Degree of spin polarisation near the Fermi level and net spin moment per atom of crystals that contain nitrogen

For 9 crystals that contain nitrogen, the table gives the degree of spin polarisation near the Fermi level and net spin moment per atom as obtained from r2SCAN+rVV10 calculations carried out with VASP 6.6.1. These calculations start from structures relaxed with PBE, not with the method used for the properties themselves. The column with the mean atomic mass is taken from the formula of each crystal rather than computed.

| crystal | structure | mean atomic mass (u) | degree of spin polarisation (%) | net moment per atom (μB) |
|---|---|---|---|---|
| TiCrCN | R3m | 31.47 | 49.0 | 0.6 |
| FeN | NiAs type | 34.93 | 26.5 | 0.9 |
| NbCr3N4 | P4/mmm | 38.12 | 2.8 | 1.0 |
| Fe3N | P6_322 | 45.39 | 26.4 | 1.8 |
| RbMnCuN2 | P-4m2 | 46.39 | 100.0 | 0.6 |
| Co3N | P6_322 | 47.70 | 73.7 | 0.9 |
| ZrHfCrN3 | P3m1 | 60.62 | 9.4 | 0.4 |
| CrWSiN | Pmm2 | 69.48 | 20.7 | 0.4 |
| Ta2CrN3 | Immm | 75.99 | 34.8 | 0.5 |

Of the crystals listed, RbMnCuN2 has the highest degree of spin polarisation near the Fermi level, 100.0 %, and NbCr3N4 the lowest, 2.8 %. Knowing the degree of spin polarisation near the Fermi level of a crystal in this table tells us little about its mean atomic mass.